# Results table: volume per atom and density of states near the Fermi level of crystals of space group Pmm2

Below are 19 crystals of space group Pmm2 with their volume per atom and density of states near the Fermi level, as calculated using VASP 6.6.1 with r2SCAN. Mean atomic masses were derived from the formulas, not obtained from the calculations. These results say nothing about whether each crystal can be made. Several of the candidates exist only on paper.

| crystal | mean atomic mass (u) | volume per atom (Å³) | DOS within 0.2 eV of the Fermi level (states/eV per atom) |
|---|---|---|---|
| SiGeSn2 | 84.5 | 27.851 | 0.035 |
| BaLi4MgSi2 | 30.7 | 21.096 | 0.123 |
| MgSnP2C2 | 38.2 | 19.022 | 0.272 |
| ZrHfSiGe | 92.6 | 18.469 | 0.369 |
| ZrWSiGe | 93.9 | 16.969 | 0.475 |
| HfTa2NbSi4 | 93.2 | 16.314 | 0.426 |
| TiNbSiGe | 60.4 | 15.828 | 0.486 |
| HfTi2VSi4 | 54.7 | 15.169 | 0.472 |
| ZrTiV2Si4 | 44.2 | 14.985 | 0.512 |
| Al2CuAg | 56.3 | 14.854 | 0.222 |
| TiTaV2Si4 | 55.4 | 14.182 | 0.459 |
| TiNbV2Si4 | 44.4 | 14.160 | 0.498 |
| Cu2AgPt | 107.5 | 14.014 | 0.328 |
| Si5C3 | 22.1 | 12.966 | 0.178 |
| Cr2TlBiO6 | 61.3 | 12.941 | 0.338 |
| LiNb2AlO6 | 31.6 | 11.532 | 0.342 |
| Zr2TaNbN4 | 64.0 | 11.299 | 0.308 |
| TaNb3C2N2 | 64.0 | 11.172 | 0.532 |
| NbVN2 | 43.0 | 9.746 | 0.107 |

There is no evident trend linking density of states near the Fermi level to mean atomic mass in the data below. The highest density of states near the Fermi level in the table belongs to TaNb3C2N2 (0.532 states/eV per atom), the lowest to SiGeSn2 (0.035 states/eV per atom).

For the 5 entries that contain titanium, the mean density of states near the Fermi level comes to 0.485 states/eV per atom. For the rest it is 0.290 states/eV per atom. Close in mean atomic mass (56.3 u vs. 55.4 u), Al2CuAg and TiTaV2Si4 still differ clearly in density of states near the Fermi level: 0.222 states/eV per atom against 0.459 states/eV per atom.